For 13 point defects in crystals that contain oxygen, the table gives the density of states near the Fermi level and maximum atomic spin moment as calculated with r2SCAN in the unnamed code. The structures used here are those relaxed with PBE.

```
crystal    crystal structure                                            defect  DOS within 0.4 eV of the Fermi level (states/eV per atom)  max. spin moment of an atom (μB)
Sr2MgReO6              Fm-3m                         S-doped, cell of 40 atoms                                                      0.240                             0.544
TiVO4                     Pc                      Ti vacancy, cell of 35 atoms                                                      0.137                             0.687
Be3CuO4                 Amm2                         N-doped, cell of 32 atoms                                                      0.247                             0.701
Cu2As2O7                  C2                                          16.7% Ag                                                      0.027                             0.705
GaInCuO4                 R3m                      In vacancy, cell of 27 atoms                                                      0.307                             0.725
Ba2TiRuO6             P4/mmm                        Nb-doped, cell of 40 atoms                                                      0.163                             1.030
TiV3O8                    Cm  Ti-on-V antisite (6-fold site), cell of 36 atoms                                                      0.233                             1.036
Ti2VWO8                 Cmm2        Ti vacancy (site 1 of 2), cell of 23 atoms                                                      0.164                             1.251
BaSrRu2O6               Imm2         O vacancy (site 1 of 3), cell of 29 atoms                                                      0.302                             1.532
Ti3WO8                  Cmmm                         V-doped, cell of 24 atoms                                                      0.344                             1.592
TiVW2O8                 Immm                 V-on-W antisite, cell of 36 atoms                                                      0.272                             1.630
Hf5N5O2                 C2/m                         V-doped, cell of 36 atoms                                                      0.120                             1.658
Fe2TeO6             P4_2/mnm         O vacancy (site 1 of 2), cell of 35 atoms                                                      0.216                             3.903
```

For these crystals, the maximum atomic spin moment gives no clear indication of the density of states near the Fermi level. N-doped Be3CuO4 and Cu2As2O7 with 16.7% Ag have nearly the same maximum atomic spin moment (0.701 μB and 0.705 μB) but clearly different values of density of states near the Fermi level (0.247 states/eV per atom and 0.027 states/eV per atom).